**Young's modulus and elastic constant C13 for crystals of space group R3m that contain arsenic**

For this exercise, 18 crystals of space group R3m that contain arsenic were calculated with PET-OMAD-S in UPET, and the table gives their Young's modulus and elastic constant C13. The mean atomic mass is not a result of the calculations. It follows directly from the chemical formula. These results do not settle whether each crystal can be made, and a few of them exist only on paper.

```
crystal         mean atomic mass (u)  Young's modulus (GPa)  C13 (GPa)
Ga4InAs2N3                      58.6                    104         60
Al3BAs4                         48.9                    103         41
Al7As5P2                        44.7                     96         38
Al3In2As3P2                     59.7                     84         37
Ga4InAs2P3                      63.6                     93         36
ZnSnAsP                         72.5                     73         34
In5As2P3                        81.7                     73         34
AlGa3InAs5                      72.6                     83         33
AlGa2In2As5                     77.1                     77         32
Al3Ga2SbAs4                     64.2                     84         32
Al2SbAs                         62.7                     79         32
In4Sb2AsP                      101.1                     55         30
Ga4InSb3As2                     90.9                     66         29
AlInBiAs                       106.4                     54         28
Bi4Sb3As                       159.5                     54         27
AlIn4Sb3As2                    100.1                     58         27
AlIn4Sb4As                     104.8                     60         26
Ga4In4Bi4Sb3As                 125.9                     46         25
```

Looking down the Young's modulus column, the largest value belongs to Ga4InAs2N3 (104 GPa) and the smallest to Ga4In4Bi4Sb3As (46 GPa). Here the Young's modulus and the mean atomic mass tend to move in opposite directions.

Not every pair follows this. Although Ga4InAs2N3 has a higher Young's modulus than Al7As5P2 (104 GPa against 96 GPa), its mean atomic mass is higher (58.6 u against 44.7 u). In4Sb2AsP and Bi4Sb3As have nearly the same Young's modulus (55 GPa and 54 GPa), but clearly different mean atomic masses (101.1 u and 159.5 u). A mean Young's modulus of 51 GPa is found for the 3 crystals that contain bismuth, and one of 79 GPa for the rest.